**Results for crystals that contain ytterbium: volume per atom, electronic permittivity, maximum zone-centre phonon frequency without LO shift and effective electron mass**

For each of 6 crystals that contain ytterbium, the table gives volume per atom, electronic permittivity, maximum zone-centre phonon frequency without LO shift and effective electron mass. Values are results of PBE calculations carried out with VASP 6.6.1.

```
crystal  structure  volume per atom (Å³)  electronic relative permittivity  max. phonon at Γ, no LO shift (cm⁻¹)  electron mass (mₑ)
Yb2SO       P4/mmm                  18.5                             4.842                                308.57                 0.3
NaYbS2        R-3m                  22.1                             5.122                                278.09                 0.5
YbSe     rock salt                  25.7                             5.811                                126.38                 0.3
BaYbPBr        R3m                  32.1                             5.878                                228.87                 0.5
NaYbSe2       R-3m                  25.2                             5.925                                182.43                 0.5
NaYbTe2       R-3m                  31.3                             7.335                                155.59                 0.5
```

There is a tendency for the electronic permittivity to be higher in crystals whose volume per atom is larger, with some exceptions. YbSe and NaYbSe2 do not follow this tendency. YbSe has the larger volume per atom (25.7 Å³ against 25.2 Å³), but its electronic permittivity (5.811) is lower than that of NaYbSe2 (5.925). The volume per atom ranges from 18.5 Å³ for Yb2SO to 32.1 Å³ for BaYbPBr.